Crystals that contain oxygen: effective hole mass, effective electron mass and mean nearest-neighbour distance

What follows is a table of 9 crystals that contain oxygen. For each, the effective hole mass, effective electron mass and mean nearest-neighbour distance come from calculations with OFR2, carried out in VASP 6.6.1.

\begin{tabular}{lrrrr}
\hline
crystal & structure & hole mass (mₑ) & electron mass (mₑ) & mean nearest-neighbour distance (Å) \\
\hline
Sr2CaO3 & P-3m1 & 0.9 & 0.524 & 2.4945 \\
LaLuAl2O6 & P4/mmm & 0.8 & 0.503 & 2.0068 \\
AlGaAg2O4 & P-6m2 & 1.2 & 0.438 & 1.9908 \\
LuYAl2O6 & P4/mmm & 0.7 & 0.457 & 1.9838 \\
Zn2SiSnO6 & R3 & 2.4 & 0.244 & 1.8656 \\
HfZn2SiO6 & R3 & 2.9 & 0.359 & 1.8610 \\
HfGeO4 & I4\_1/amd & 2.4 & 0.451 & 1.8088 \\
Hf2SiGeO8 & I-4m2 & 2.7 & 0.558 & 1.7594 \\
SnSiO4 & R3m & 3.0 & 0.546 & 1.7128 \\
\hline
\end{tabular}

Of all the crystals in the table, Sr2CaO3 has the largest mean nearest-neighbour distance, at 2.4945 Å, and SnSiO4 has the smallest, at 1.7128 Å. Crystals with a larger effective hole mass tend to have a smaller mean nearest-neighbour distance. Compare Sr2CaO3 and LuYAl2O6: the effective hole mass is larger for Sr2CaO3 (0.9 mₑ, against 0.7 mₑ), while the mean nearest-neighbour distance is larger (2.4945 Å, against 1.9838 Å).